Calculations with QSGW, run in VASP, supplied the minimum direct gaps of the 8 crystals of three elements collected in the table below. The crystal structures used here had previously been brought to equilibrium with HSE06. The mean atomic mass does not come from the calculations at all but simply from the composition in the formula.

| crystal | mean atomic mass (u) | minimum direct gap (eV) |
|---|---|---|
| Ge3PbTe4 (R3m) | 116.9 | 1.10 |
| AgGaS2 (P3m1) | 60.4 | 2.59 |
| Mg5TeSe4 (I4/m) | 56.5 | 3.25 |
| Ca5TeSe4 (I4/m) | 64.4 | 4.44 |
| CdSiO3 (R-3) | 37.7 | 5.60 |
| SnSiO4 (F-43m) | 35.1 | 8.22 |
| SiGeO4 (I-4) | 27.5 | 9.80 |
| GeCO4 (I-4) | 24.8 | 9.89 |

Ge3PbTe4 has the smallest minimum direct gap in the table (1.10 eV), and GeCO4 the largest (9.89 eV). In most cases, the crystals with the larger minimum direct gap turn out to be the ones with the lower mean atomic mass. Not every crystal follows suit. Although Ca5TeSe4 exceeds AgGaS2 in minimum direct gap, with 4.44 eV against 2.59 eV, its mean atomic mass of 64.4 u is higher than that of AgGaS2, which is 60.4 u. Among the 4 entries that contain oxygen, the mean minimum direct gap is 8.38 eV, while for the others it is 2.85 eV.